Computed minimum direct gap and ionisation energy for a set of films that contain phosphorus

What follows is a table of minimum direct gap and ionisation energy for 20 films that contain phosphorus, computed with VASP 6.6.1 at the PBEsol level.

| crystal | crystal structure | film | minimum direct gap (eV) | ionisation energy (eV) |
|---|---|---|---|---|
| BaSrPI(11-20) | R3m | 4.6 Å | 1.403 | 3.3 |
| In2B2P3N(11-20) | – | 7 Å, N at the surface | 0.469 | 4.6 |
| Ga3SbAsP(010) | Imm2 | 4.1 Å | 0.838 | 4.8 |
| Al5As4P(100) | I-4 | 8.9 Å | 0.593 | 4.8 |
| Al2Ga4BiSbP4(11-20) | – | 8 Å, Bi at the surface | 1.163 | 4.8 |
| Al4InSb4P(100) | I-4 | 9.6 Å | 0.751 | 5.0 |
| Ga2InAs2P(100) | Imm2 | 8.1 Å | 1.164 | 5.0 |
| GaTlAsP(11-20) | R3m | 8.3 Å | 0.830 | 5.0 |
| InP(110) | – | 10 Å, P at the surface | 1.113 | 5.2 |
| Al2In2As3P(010) | Cm | 6.2 Å | 0.460 | 5.2 |
| BeSnP2(110) | I-42d | 9.5 Å | 0.699 | 5.2 |
| Ga5As3P2(11-20) | R3m | 3.9 Å | 1.815 | 5.4 |
| Ga4InAs2P3(010) | Cm | 4.0 Å | 1.794 | 5.4 |
| AlGaSbP(11-20) | R3m | 4.2 Å | 1.752 | 5.4 |
| Al2GaIn2P5(010) | Cm | 7.9 Å | 1.525 | 5.5 |
| Al2Ga2InP5(11-20) | R3m | 7.8 Å | 1.538 | 5.5 |
| Ga2InP3(11-20) | P3m1 | 3.9 Å | 1.955 | 5.5 |
| Al3Ga2P4N(010) | Cm | 7.4 Å | 1.490 | 5.6 |
| Ga3AsP2(110) | Cmc2_1 | 3.8 Å | 2.081 | 5.7 |
| AlP(110) | zinc blende | 7.7 Å | 1.728 | 5.8 |

Among the crystals listed, the largest minimum direct gap belongs to Ga3AsP2(110) (2.081 eV) and the smallest minimum direct gap to Al2In2As3P(010) (0.460 eV). Across the table, crystals with a larger minimum direct gap tend to have a higher ionisation energy as well, although the trend is not strict. An example that runs the other way is BaSrPI(11-20), whose minimum direct gap of 1.403 eV is larger than the 0.460 eV of Al2In2As3P(010), while its ionisation energy, 3.3 eV, is lower than the 5.2 eV found for Al2In2As3P(010). For the 12 crystals that contain gallium, the mean minimum direct gap comes to 1.495 eV, against 0.902 eV for the other entries.